Calculations with PBEsol in VASP were carried out for 10 point defects in crystals that contain tellurium. The table gives the resulting defect formation energy, outward shift of the neighbours and maximum shift of a host atom.

```
crystal      crystal structure                                                             defect  defect formation energy (eV)  mean outward shift of neighbours (Å)  max. shift of a host atom (Å)
HgZnTe2                   P3m1        Hg-on-Te antisite (next to 3 Hg and 1 Zn), cell of 36 atoms                           1.4                                −0.059                            1.1
ZnCd4Te4Se                 R3m                         Te vacancy (site 4 of 4), cell of 29 atoms                           2.4                                −0.449                            0.9
Mg4TeSe3                    Cm                         Mg vacancy (site 2 of 4), cell of 31 atoms                           3.8                                −0.344                            0.7
Sb2TeSeS                     –  Se-on-Sb antisite (next to 3 S and 3 Se), sheet, cell of 35 atoms                           1.4                                 0.065                            0.5
Mg3Cu2As2Te             P4/mmm                                       Te vacancy, cell of 31 atoms                           2.0                                −0.235                            0.4
HfSnTe2S2                 Imma                                 S-on-Sn antisite, cell of 24 atoms                           2.0                                −0.099                            0.4
Pb4TeSe2S                 Pmm2                         Se vacancy (site 2 of 2), cell of 31 atoms                           2.1                                −0.094                            0.2
Y2Pt2SiTe                  R3m                                Pt-on-Te antisite, cell of 24 atoms                           1.9                                 0.054                            0.2
PdPtTe4                   P2/m               Te vacancy (next to 2 Pd and 1 Pt), cell of 23 atoms                           1.7                                 0.059                            0.1
Sb2Te3                    Immm                         Sb vacancy (site 2 of 2), cell of 29 atoms                           0.0                                 0.039                            0.1
```

There is a general tendency for the outward shift of the neighbours to be smaller in crystals with a higher defect formation energy. Not every pair follows the trend, however. The Pt-on-Te antisite in Y2Pt2SiTe has a higher defect formation energy than the Hg-on-Te antisite in HgZnTe2, with 1.9 eV compared with 1.4 eV, but its outward shift of the neighbours of 0.054 Å is larger than the −0.059 Å of the Hg-on-Te antisite in HgZnTe2. The tendency likewise fails for the Te vacancy in PdPtTe4 relative to the Sb vacancy in Sb2Te3. With values of 1.7 eV and 0.0 eV, the defect formation energy of the Te vacancy in PdPtTe4 is higher, whereas its outward shift of the neighbours (0.059 Å) is larger than that of the Sb vacancy in Sb2Te3 (0.039 Å).